The effective electron mass, formation energy and volume per atom of 10 crystals that contain tellurium were calculated with PBE. The program was VASP 6.6.1. The results are in the table.

```
crystal        structure  electron mass (mₑ)  formation energy (eV/atom)  volume per atom (Å³)
Bi3SbTe5Se            Cm               0.120                       -0.23                35.286
SiTeS         I2_12_12_1               0.551                       -0.30                29.511
NaMn2InTe4         I-42m               0.932                       -0.36                34.704
CdPb4Te4Se           R3m               0.151                       -0.41                32.921
Rb6SbPTe8           Amm2               0.708                       -0.64                44.650
MgZnTeSe            P3m1               0.104                       -0.74                28.642
Mg5CdTe3Se2S          Cm               0.195                       -0.95                30.267
Sc2PbTe4            Pnma               0.518                       -0.96                31.160
WTeO6               I4/m               0.318                       -1.44                13.500
Li2GeTeO6             R3               0.550                       -1.53                 9.791
```

Bi3SbTe5Se has the highest formation energy in the table, -0.23 eV/atom. The lowest formation energy belongs to Li2GeTeO6, with -1.53 eV/atom. The volume per atom and the formation energy mostly rise together. A crystal with a larger volume per atom usually has a higher formation energy. Compare Rb6SbPTe8 and SiTeS. The volume per atom is larger for Rb6SbPTe8, 44.650 Å³ against 29.511 Å³. Still, the formation energy of Rb6SbPTe8 is lower, -0.64 eV/atom against -0.30 eV/atom.